## Volume per atom and density calculated for crystals that contain chlorine

For this part of the report, 12 crystals that contain chlorine were calculated with PBE in VASP, and their volume per atom and density are given in the table. The mean atomic mass was not calculated in the runs. It was worked out from the chemical formula.

| crystal | structure | volume per atom (Å³) | density (g/cm³) | mean atomic mass (u) |
|---|---|---|---|---|
| Sn3Cl | P6_3/mmc | 27.08 | 6.00 | 97.9 |
| CoCl | CsCl type | 14.45 | 5.42 | 47.2 |
| Zr5Cl | F222 | 25.85 | 5.26 | 81.9 |
| RuBrCl3 | cubic perovskite | 21.85 | 4.37 | 57.5 |
| RhPbCl3 | cubic perovskite | 34.54 | 4.00 | 83.3 |
| Ga3Cl2 | P-3m1 | 25.74 | 3.61 | 56.0 |
| Ge7Cl | P6/mmm | 36.13 | 3.12 | 68.0 |
| Rb2ClF | R-3m | 30.00 | 3.12 | 56.3 |
| Sr2Cl | I4/mmm | 37.78 | 3.09 | 70.2 |
| MgAl2Cl2 | P-3m1 | 25.31 | 1.96 | 29.8 |
| Na3Cl2 | P4/m | 24.90 | 1.87 | 28.0 |
| Be3Cl2 | C2 | 19.95 | 1.63 | 19.6 |

Sn3Cl came out with the highest density, 6.00 g/cm³, and Be3Cl2 with the lowest density, 1.63 g/cm³. I found that a higher density usually went together with a higher mean atomic mass. CoCl and Sr2Cl went against this. With 5.42 g/cm³, CoCl had a higher density than Sr2Cl, which had 3.09 g/cm³. Even so, the mean atomic mass of CoCl, 47.2 u, was lower than that of Sr2Cl, 70.2 u. The atoms of Sr2Cl took up more room than those of CoCl (37.78 Å³ against 14.45 Å³ per atom), which made Sr2Cl less dense even though its atoms were heavier.